The extinction coefficient at 193 nm and median optical transition energy of crystals of four elements

For 15 crystals of four elements, the table gives the extinction coefficient at 193 nm and median optical transition energy. These are calculated values, obtained with mBJ in VASP. Structure relaxation had been done separately, with r2SCAN. Note that the mean atomic mass comes from the formula alone, not from the calculations.

| crystal | structure | extinction coefficient at 193 nm | median optical transition energy (eV) | mean atomic mass (u) |
|---|---|---|---|---|
| AlGa4In3P8 | Pm | 2.83 | 5.1 | 56.1 |
| MgAg2GeSe4 | I-4 | 1.71 | 5.7 | 78.6 |
| Ga2TeSeS | Cc | 1.83 | 5.8 | 75.6 |
| Al2TeSeS | Cc | 2.01 | 6.3 | 58.5 |
| ZrTiPb2O6 | P4/mmm | 1.54 | 6.5 | 64.9 |
| CaAu2SiS4 | I222 | 1.37 | 6.6 | 73.8 |
| CaAg2SiS4 | I222 | 1.28 | 6.9 | 51.5 |
| YScC3N6 | Cm | 1.05 | 7.3 | 23.1 |
| LuScC3N6 | Cm | 0.99 | 7.7 | 30.9 |
| AlGa4In3N8 | Pm | 0.90 | 8.1 | 47.6 |
| Ba2ZrTiO6 | P4/mmm | 1.13 | 8.1 | 51.0 |
| TaNbIn2O8 | P2 | 0.95 | 8.9 | 52.6 |
| Y2TaNbO8 | P2 | 0.84 | 9.4 | 48.3 |
| Mg4ZnHgO6 | P-3m1 | 0.41 | 10.2 | 38.3 |
| Mg4ZnCdO6 | P-3m1 | 0.33 | 12.5 | 30.9 |

Of all the crystals listed, AlGa4In3P8 has the highest extinction coefficient at 193 nm (2.83) and Mg4ZnCdO6 the lowest (0.33). The median optical transition energy and the extinction coefficient at 193 nm tend to move in opposite directions, so a higher median optical transition energy usually comes with a lower extinction coefficient at 193 nm. Compare Al2TeSeS and MgAg2GeSe4. The median optical transition energy is higher for Al2TeSeS (6.3 eV against 5.7 eV), but the extinction coefficient at 193 nm of Al2TeSeS is higher (2.01 against 1.71), contrary to the trend. Taking only the 3 crystals that contain aluminium, the mean extinction coefficient at 193 nm is 1.91. The remaining crystals average 1.12.